Crystals that contain oxygen: band gap and maximum atomic spin moment

We calculated the band gap and maximum atomic spin moment of 10 crystals that contain oxygen with r2SCAN+rVV10. The calculations were run in the unnamed plane-wave code. The results are in the table. Before these calculations, the structures had been relaxed with a different method, r2SCAN. Unlike the other columns, the mean atomic mass is not calculated. It is taken from the formula. Not all of these crystals may be possible to make. Calculations like these cannot tell. Some exist only on paper.

```
crystal             band gap (eV)  max. spin moment of an atom (μB)  mean atomic mass (u)
TaCrO4 (I4_1md)              1.96                               2.4                    49
Na2CoSnO4 (C2/m)             1.27                               2.6                    36
NaMnPO4 (Pnma)               2.87                               4.2                    25
Mg4NiO5 (C2/m)               3.05                               1.7                    24
Ti2MnNiO6 (R3)               1.27                               4.0                    31
Ni2GeO4F2 (Pnma)             0.21                               0.9                    32
FeHO2 (Pmn2_1)               0.60                               4.0                    22
Ba2SrFe3O9 (P-3m1)           0.00                               3.4                    45
TiNiO3 (R-3)                 2.16                               1.6                    31
LaMnBiO (P4/nmm)             0.63                               4.2                   105
```

We split the table into two groups. The 3 crystals that contain manganese have a mean maximum atomic spin moment of 4.1 μB. The others average 2.4 μB. In this table, the band gap and the maximum atomic spin moment do not seem to be related.